Here we look at 9 point defects in crystals that contain oxygen. For each one, the table gives the maximum atomic spin moment and gap between filled and empty levels, calculated with B3PW91 using VASP 6.6.1. The atomic positions and cell shapes come from an earlier relaxation with r2SCAN.

| crystal | crystal structure | defect | max. spin moment of an atom (μB) | gap between filled and empty levels (eV) |
|---|---|---|---|---|
| In2Si2O7 | Fd-3m | Ga-doped, cell of 44 atoms | 0.1 | 0.00 |
| LiTaO3 | R3c | Pb-doped, cell of 40 atoms | 0.2 | 0.00 |
| Mg3ZnGe2O8 | R-3m | In-doped, cell of 28 atoms | 0.2 | 0.00 |
| LiNbO2 | P6_3/mmc | B-doped, cell of 32 atoms | 0.3 | 0.28 |
| CaAl2O4 | P2_1/m | 3.12% P | 0.4 | 2.47 |
| Li3TaO4 | I-43m | Zn-doped, cell of 32 atoms | 0.4 | 1.59 |
| LiNbO3 | R3c | Ga-doped, cell of 40 atoms | 0.5 | 1.88 |
| HfWO5 | Cc | Nb-doped, cell of 28 atoms | 0.7 | 2.06 |
| Mg2VO3 | Immm | V vacancy, cell of 47 atoms | 2.6 | 0.32 |

In this table, a larger maximum atomic spin moment mostly comes with a larger gap between filled and empty levels. We should read this as a tendency, since not every pair of crystals follows it. One exception is given by the V vacancy in Mg2VO3 and CaAl2O4 with 3.12% P, with values of maximum atomic spin moment of 2.6 μB and 0.4 μB and values of gap between filled and empty levels of 0.32 eV and 2.47 eV. Here the crystal with the larger maximum atomic spin moment, the V vacancy in Mg2VO3, has the smaller gap between filled and empty levels.